### Computed elastic constant C13, elastic constant C33, elastic constant C12 and elastic constant C44 of crystals that contain zirconium

This table covers 6 crystals that contain zirconium. Their elastic constant C13, elastic constant C33, elastic constant C12 and elastic constant C44 were obtained from calculations with optB88-vdW in SIESTA.

| crystal | structure | C13 (GPa) | C33 (GPa) | C12 (GPa) | C44 (GPa) |
|---|---|---|---|---|---|
| ZrO2 | P4_2/mnm | 140.6 | 438 | 181.6 | 89.47 |
| ZrTiN2 | P4/mmm | 112.6 | 552 | 189.1 | 132.93 |
| ZrHfN2 | P4/mmm | 108.1 | 548 | 204.0 | 114.86 |
| ZrO2 | P4_2/nmc | 56.5 | 277 | 213.0 | 19.41 |
| ZrS2 | P6_3mc | 12.9 | 43 | 30.4 | 7.39 |
| ZrSeS | P3m1 | 11.0 | 42 | 26.6 | 11.74 |

- Of all entries, the highest elastic constant C33 belongs to ZrTiN2 (552 GPa) and the lowest elastic constant C33 to ZrSeS (42 GPa).
- Where the elastic constant C33 is higher, the elastic constant C44 is usually higher too.
- ZrS2 has a higher elastic constant C33 than ZrSeS (43 GPa against 42 GPa), yet its elastic constant C44 is lower, at 7.39 GPa against 11.74 GPa.